**Table of density of states near the Fermi level, density and volume per atom for crystals of space group I4/mmm**

This table covers 14 crystals of space group I4/mmm. Its columns give the density of states near the Fermi level, density and volume per atom. The numbers come from PBEsol calculations run in VASP. The mean atomic mass is not a calculated result. It follows directly from the chemical formula.

```
crystal   DOS within 0.2 eV of the Fermi level (states/eV per atom)  mean atomic mass (u)  density (g/cm³)  volume per atom (Å³)
Pb4Bi2O                                                        0.24                180.39           10.508                  28.5
Pt4BC                                                          0.31                133.86           17.517                  12.7
LaAu2Si2                                                       0.27                117.80           10.272                  19.0
Cd3TeSe2                                                       0.25                103.80            7.179                  24.0
ZrNb2                                                          1.48                 92.35            8.074                  19.0
HgGe4S5                                                        0.16                 65.14            5.573                  19.4
SrCo2P2                                                        0.72                 53.49            5.588                  15.9
LaNi2B2C                                                       0.37                 48.32            7.052                  11.4
Ti4CdP4S                                                       0.75                 45.98            4.136                  18.5
YNi2SiB2                                                       0.34                 42.67            5.617                  12.6
ZrTi2N3                                                        0.38                 38.16            6.162                  10.3
Ti2VN3                                                         0.55                 31.45            5.781                   9.0
Mg2Al5                                                         0.39                 26.22            2.458                  17.7
MgAl2O4                                                        0.07                 20.32            3.414                   9.9
```

The density is highest for Pt4BC. Its value is 17.517 g/cm³. The density is lowest for Mg2Al5. Its value is 2.458 g/cm³. Now compare the density with the mean atomic mass. Crystals with a higher density mostly have a higher mean atomic mass as well. This is a tendency, not a strict rule.

Not every crystal follows this trend. Compare ZrTi2N3 with HgGe4S5. ZrTi2N3 has the higher density of the two, 6.162 g/cm³ against 5.573 g/cm³. Yet its mean atomic mass is lower, 38.16 u against 65.14 u. Density depends on two things. One is the mean atomic mass. The other is the volume per atom. The atoms of HgGe4S5 are heavier than those of ZrTi2N3. But they also take up more room, 19.4 Å³ against 10.3 Å³. That larger volume is why HgGe4S5 is the less dense crystal. The same kind of exception appears with Ti2VN3 and Ti4CdP4S. With 5.781 g/cm³, Ti2VN3 has the higher density of the two, since Ti4CdP4S has 4.136 g/cm³. Its mean atomic mass, however, is lower. It is 31.45 u for Ti2VN3 and 45.98 u for Ti4CdP4S. Compare Ti4CdP4S with Ti2VN3. The crystal Ti4CdP4S has heavier atoms. Yet Ti4CdP4S is less dense. This is because its atoms take up more room, at 18.5 Å³ compared with 9.0 Å³. Since density is mean atomic mass divided by volume per atom, this fully explains the result. Some crystals contain boron. There are 3 of them. On average, their density is 10.062 g/cm³. For the others, the average is 6.286 g/cm³.